# Crystals that contain oxygen, computed linear thermal expansion coefficient at 300 K and elastic constant C11

The following table contains the linear thermal expansion coefficient at 300 K and elastic constant C11 of 10 crystals that contain oxygen. All values are calculated, using PBEsol in VASP 6.6.1.

| crystal | structure | linear thermal expansion at 300 K (×10⁻⁶/K) | C11 (GPa) |
|---|---|---|---|
| TaO | Pm-3m | 4.91 | 624.68 |
| CaMgGe2O6 | R-3 | 7.73 | 287.49 |
| In2O3 | R-3c | 6.20 | 281.46 |
| BaZrO3 | I4/mcm | 8.94 | 264.39 |
| BiPO4 | I4_1/a | 9.98 | 221.58 |
| SrBi2O6 | P-31m | 6.97 | 170.43 |
| CaSeO4 | I4_1/a | 14.19 | 154.00 |
| Bi2TeO2 | I4/mmm | 17.51 | 146.69 |
| CaMoO4 | I4_1/a | 12.49 | 144.49 |
| BaO | NiAs type | 15.60 | 115.44 |

There is a general tendency for the elastic constant C11 to be lower in crystals whose linear thermal expansion coefficient at 300 K is larger. Comparing BaZrO3 with SrBi2O6 gives a counterexample. The linear thermal expansion coefficient at 300 K is larger for BaZrO3 (8.94 ×10⁻⁶/K against 6.97 ×10⁻⁶/K), while the elastic constant C11 is higher (264.39 GPa against 170.43 GPa). Bi2TeO2 shows the largest linear thermal expansion coefficient at 300 K, 17.51 ×10⁻⁶/K, whereas TaO shows the smallest, 4.91 ×10⁻⁶/K.